The densities of states near the Fermi level of crystals that contain silver

For 17 crystals that contain silver we tabulate the densities of states near the Fermi level. These are computed results, obtained with PBE using CP2K. Before these calculations, the structures were relaxed using PBEsol, which is not the method used for the values here. The mean atomic mass is simply read off from the formula of each crystal, not obtained from the calculations.

| crystal | structure | mean atomic mass (u) | DOS within 0.2 eV of the Fermi level (states/eV per atom) |
|---|---|---|---|
| LiAgH2O2 | Pm | 24.80 | 0.02 |
| NaAgH2O2 | Pm | 27.48 | 0.04 |
| Cs2GaAgCl6 | P4/mmm | 65.61 | 0.11 |
| AgAu | Pm | 152.42 | 0.26 |
| Zn2AlAg2As | P4mm | 74.73 | 0.26 |
| Ag3Sn | Cu3Au type | 110.58 | 0.29 |
| MgAgAuSn | F-43m | 111.96 | 0.31 |
| In4Ag3Au | P3m1 | 122.48 | 0.31 |
| Cu3AgPd2Sn2 | R3m | 93.60 | 0.33 |
| Al2NiAgRu | I4mm | 64.32 | 0.38 |
| MnAgPtPb | F-43m | 141.27 | 0.40 |
| MnGaAgPt | F-43m | 106.90 | 0.43 |
| CoAgSi4 | R-3m | 46.52 | 0.45 |
| AlAg2Pt2As | P4mm | 117.97 | 0.55 |
| TiGa2Ag | I-4m2 | 73.80 | 0.69 |
| AlCoCu4Ag2 | Pmm2 | 69.48 | 0.71 |
| CoAgMo6 | Pm-3 | 92.81 | 1.24 |

Of the crystals listed, CoAgMo6 has the highest density of states near the Fermi level (1.24 states/eV per atom) and LiAgH2O2 the lowest (0.02 states/eV per atom). Knowing the density of states near the Fermi level of a crystal here tells us little about its mean atomic mass. The 3 crystals that contain cobalt have a mean density of states near the Fermi level of 0.80 states/eV per atom, the others a mean of 0.31 states/eV per atom.